Using VASP 6.6.1 with r2SCAN, I obtained the mean nearest-neighbour distance, minimum direct gap, electron affinity and ionisation energy of 14 films that contain oxygen, listed in the table below.

```
crystal         crystal structure    film  mean nearest-neighbour distance (Å)  minimum direct gap (eV)  electron affinity (eV)  ionisation energy (eV)
YAsO4(110)               I4_1/amd  10.0 Å                                1.794                     4.27                    3.67                   7.940
GeSe2O6(010)               P2_1/c   7.0 Å                                1.735                     3.80                    3.99                   7.784
Na2SeO4(010)                 Fddd   7.8 Å                                1.834                     4.17                    3.11                   7.287
ZrSiGe2O8(100)               Cmmm   9.3 Å                                1.830                     1.47                    5.68                   7.153
Al4GeO8(001)                 C2/m  22.8 Å                                1.787                     2.82                    4.05                   6.869
Zn2CdO3(100)               Cmc2_1  10.1 Å                                1.964                     1.25                    5.26                   6.506
KIO3(11-20)                   R3m   9.2 Å                                2.012                     3.67                    2.75                   6.322
SrZrO3(001)                  Pnma  11.5 Å                                2.124                     4.25                    1.76                   6.010
Ta2O5(010)                   Cmmm  13.1 Å                                1.931                     2.44                    4.49                   5.869
MgZnO2(010)                    Cm   8.2 Å                                1.920                     2.59                    3.24                   5.826
ZnCdO2(11-20)                 R3m   3.4 Å                                1.902                     2.09                    3.71                   5.620
LiScO2(001)              P4_12_12   8.2 Å                                1.924                     3.94                    1.32                   5.237
CdO(001)                rock salt   4.7 Å                                2.351                     1.73                    4.64                   5.036
Sr2PdO3(001)                 Immm  12.7 Å                                2.188                     0.80                    2.33                   2.967
```

Looking at the ionisation energies and mean nearest-neighbour distances together, a higher ionisation energy is mostly accompanied by a smaller mean nearest-neighbour distance. This does not hold for Zn2CdO3(100) and ZnCdO2(11-20). Although the ionisation energy of Zn2CdO3(100) is higher (6.506 eV compared with 5.620 eV), its mean nearest-neighbour distance of 1.964 Å is larger than the 1.902 Å of ZnCdO2(11-20). A similar departure occurs for SrZrO3(001) relative to LiScO2(001): the ionisation energy is higher for SrZrO3(001) (6.010 eV versus 5.237 eV), but the mean nearest-neighbour distance is larger for SrZrO3(001) (2.124 Å versus 1.924 Å).